Computed mean nearest-neighbour distance, elastic constant C11 and bulk modulus, crystals of two elements

This page collects mean nearest-neighbour distance, elastic constant C11 and bulk modulus for 16 crystals of two elements. All values come from PET-OMat-S calculations in UPET 0.3.1.

| crystal | structure | mean nearest-neighbour distance (Å) | C11 (GPa) | bulk modulus (GPa) |
|---|---|---|---|---|
| Na3Bi | P6_3/mmc | 3.208 | 34.0 | 16.6 |
| La2Ge | P6_3/mmc | 3.204 | 70.5 | 49.7 |
| BiSe | rock salt | 3.072 | 162.0 | 73.9 |
| MoPb2 | P6_222 | 2.994 | 118.5 | 92.3 |
| NiAu7 | Fm-3m | 2.891 | 150.3 | 141.4 |
| WMo3 | P4/mmm | 2.741 | 415.8 | 259.4 |
| Ta2Al3 | P4/m | 2.705 | 241.6 | 140.5 |
| V3Mo5 | Im-3m | 2.681 | 378.8 | 229.0 |
| Al3Rh | P-6m2 | 2.613 | 152.2 | 103.1 |
| CdS | P6_3mc | 2.570 | 79.1 | 53.5 |
| FeRu | CsCl type | 2.563 | 243.8 | 183.1 |
| Ni3Ge | Cu3Au type | 2.523 | 275.1 | 189.8 |
| Co7Pd3 | P3m1 | 2.510 | 301.3 | 179.5 |
| Si3P4 | P6_3/m | 2.251 | 113.7 | 76.0 |
| Sn3N4 | P6_3/m | 2.050 | 148.2 | 109.6 |
| GeO2 | P3_221 | 1.766 | 60.9 | 37.6 |

At the top of the range for elastic constant C11 stands WMo3 with 415.8 GPa. At the bottom stands Na3Bi with 34.0 GPa. As a rule, where the elastic constant C11 is higher, the bulk modulus is higher too. One departure is seen for BiSe, whose elastic constant C11 of 162.0 GPa is higher than the 148.2 GPa of Sn3N4, while its bulk modulus of 73.9 GPa is lower than the 109.6 GPa of Sn3N4.